**Calculated formation energy and maximum atomic spin moment for crystals that contain cobalt**

We consider 7 crystals that contain cobalt. Their formation energy and maximum atomic spin moment were computed in VASP at the PBEsol level and are listed below. The mean atomic mass depends only on the formula. It is therefore not an outcome of the calculations.

```json
[
  {"crystal": "TiTaAl3Co3", "structure": "P-4m2", "formation energy (eV/atom)": -0.26, "max. spin moment of an atom (μB)": 0.1, "mean atomic mass (u)": 60.8},
  {"crystal": "ZnCoPb2S4", "structure": "P4/mmm", "formation energy (eV/atom)": -0.22, "max. spin moment of an atom (μB)": 1.4, "mean atomic mass (u)": 83.4},
  {"crystal": "CoAu2Pd3Sn2", "structure": "Pmm2", "formation energy (eV/atom)": -0.21, "max. spin moment of an atom (μB)": 1.4, "mean atomic mass (u)": 126.2},
  {"crystal": "NbAl2Co8W", "structure": "P3m1", "formation energy (eV/atom)": -0.20, "max. spin moment of an atom (μB)": 0.5, "mean atomic mass (u)": 66.8},
  {"crystal": "Fe3Co5Pt8", "structure": "Amm2", "formation energy (eV/atom)": -0.12, "max. spin moment of an atom (μB)": 2.9, "mean atomic mass (u)": 126.4},
  {"crystal": "Co2NiPt", "structure": "R3m", "formation energy (eV/atom)": 0.04, "max. spin moment of an atom (μB)": 1.7, "mean atomic mass (u)": 92.9},
  {"crystal": "Co6Pd3Ir", "structure": "Pm", "formation energy (eV/atom)": 0.11, "max. spin moment of an atom (μB)": 1.9, "mean atomic mass (u)": 86.5}
]
```

The maximum atomic spin moment spans a range from 0.1 μB for TiTaAl3Co3 to 2.9 μB for Fe3Co5Pt8. A trend is visible. Crystals with a higher mean atomic mass mostly show a larger maximum atomic spin moment.

CoAu2Pd3Sn2 is an exception. Its mean atomic mass is higher than that of Co6Pd3Ir (126.2 u against 86.5 u). Yet its maximum atomic spin moment, 1.4 μB, is smaller than that of Co6Pd3Ir, 1.9 μB. In mean atomic mass, CoAu2Pd3Sn2 and Fe3Co5Pt8 are nearly alike, at 126.2 u and 126.4 u. In maximum atomic spin moment they differ clearly, at 1.4 μB and 2.9 μB.